The table lists 18 crystals of four elements together with their mean nearest-neighbour distance and minimum direct gap, calculated with SCAN in VASP. The column of mean atomic masses does not derive from the calculations. It follows from the composition given by the formula.

| crystal | structure | mean nearest-neighbour distance (Å) | mean atomic mass (u) | minimum direct gap (eV) |
|---|---|---|---|---|
| KAlSiO4 | P6_3 | 1.82 | 22.6 | 5.3 |
| SrCaTi2O6 | Fm-3m | 2.10 | 31.9 | 2.3 |
| LaScSi2O7 | C2 | 1.73 | 32.0 | 5.5 |
| YSc3AlN5 | Cm | 2.14 | 32.1 | 1.4 |
| ScAl2InN4 | P4/mmm | 2.15 | 33.7 | 1.5 |
| Sc2AlBiO6 | P-6m2 | 2.04 | 42.2 | 2.4 |
| KLaZr2O6 | Amm2 | 2.19 | 45.6 | 4.0 |
| BaAlSiH | P3m1 | 2.14 | 48.4 | 1.4 |
| LaAl2BiO6 | P-3m1 | 1.96 | 49.8 | 2.8 |
| Ba2CaWO6 | I4/m | 2.14 | 59.5 | 3.3 |
| ZrTiPb2O6 | Pmm2 | 2.04 | 64.9 | 2.8 |
| HfTiPb2O6 | P4mm | 2.04 | 73.7 | 3.2 |
| MgCdTeS | P3m1 | 2.55 | 74.1 | 1.1 |
| GaInSbP | P3m1 | 2.48 | 84.3 | 0.2 |
| ZnHgSeS | Pmm2 | 2.43 | 94.3 | 0.4 |
| AlGaIn2Sb4 | P-4m2 | 2.71 | 101.7 | 0.1 |
| KBaI2Br | P4/mmm | 3.50 | 102.0 | 4.0 |
| Pb8TeSeS6 | R-3m | 3.00 | 128.5 | 0.6 |

The mean nearest-neighbour distance and the mean atomic mass tend to rise together across the table. An exception is ScAl2InN4 compared with ZrTiPb2O6. Although ScAl2InN4 has the larger mean nearest-neighbour distance, 2.15 Å against 2.04 Å, its mean atomic mass of 33.7 u is lower than the 64.9 u of ZrTiPb2O6.